Computed effective hole mass, volume per atom and minimum direct gap for crystals of space group Fd-3m

For 8 crystals of space group Fd-3m, the effective hole mass, volume per atom and minimum direct gap were calculated with PBEsol using VASP, and the results are collected in the table below.

\begin{tabular}{lrrr}
\hline
crystal & hole mass (mₑ) & volume per atom (Å³) & minimum direct gap (eV) \\
\hline
In2Ge2O7 & 1.817 & 10.58 & 1.381 \\
La2Pt2O7 & 1.546 & 13.09 & 1.262 \\
Hf2Sb2O7 & 1.758 & 13.17 & 2.156 \\
LiTaO3 & 1.250 & 13.71 & 3.093 \\
La2Hf2O7 & 0.739 & 13.87 & 4.343 \\
La2Sn2O7 & 1.066 & 13.92 & 2.826 \\
KTaO3 & 1.306 & 14.78 & 3.651 \\
SnS2 & 0.814 & 23.12 & 1.166 \\
\hline
\end{tabular}

The volume per atom ranges from 10.58 Å³ for In2Ge2O7 to 23.12 Å³ for SnS2. A tendency can be observed for the effective hole mass to be smaller in crystals whose volume per atom is larger, though not without exceptions.

Compared with La2Hf2O7, KTaO3 has the larger volume per atom (14.78 Å³ against 13.87 Å³) and nevertheless the larger effective hole mass (1.306 mₑ against 0.739 mₑ), contrary to the tendency. A similar volume per atom, 13.71 Å³ for LiTaO3 and 13.87 Å³ for La2Hf2O7, does not imply a similar effective hole mass: the values are 1.250 mₑ and 0.739 mₑ.